## Worked example on films with (100) faces that contain oxygen: ionisation energy and minimum direct gap

The table below listed the ionisation energy and minimum direct gap of 7 films with (100) faces that contain oxygen, all calculated with LDA in Quantum ESPRESSO. All crystal structures had been relaxed beforehand with PBEsol.

```
crystal       crystal structure                   film  ionisation energy (eV)  minimum direct gap (eV)
SiO2(100)                rutile                 14.7 Å                     8.8                     4.51
HfO2(100)                rutile                 12.0 Å                     8.0                     4.07
ZrO2(100)              P4_2/mnm                  9.7 Å                     7.9                     3.95
YTaO4(100)                 P2_1                 15.3 Å                     7.1                     2.83
Zr3S2O4(100)                  –  8 Å, S at the surface                     6.7                     1.74
ZrHfO4(100)                Pmmn                  7.1 Å                     6.2                     3.54
Nb2O5(100)                 C2/m                  6.4 Å                     6.1                     2.93
```

In this set, the minimum direct gap ranged from 1.74 eV for Zr3S2O4(100) to 4.51 eV for SiO2(100). When the crystals were compared by minimum direct gap and by ionisation energy, a larger minimum direct gap was mostly matched by a higher ionisation energy. Comparing ZrHfO4(100) with YTaO4(100) gave a counterexample. The minimum direct gap of ZrHfO4(100), 3.54 eV, was larger than that of YTaO4(100), 2.83 eV, whereas its ionisation energy, 6.2 eV, was lower than the 7.1 eV found for YTaO4(100).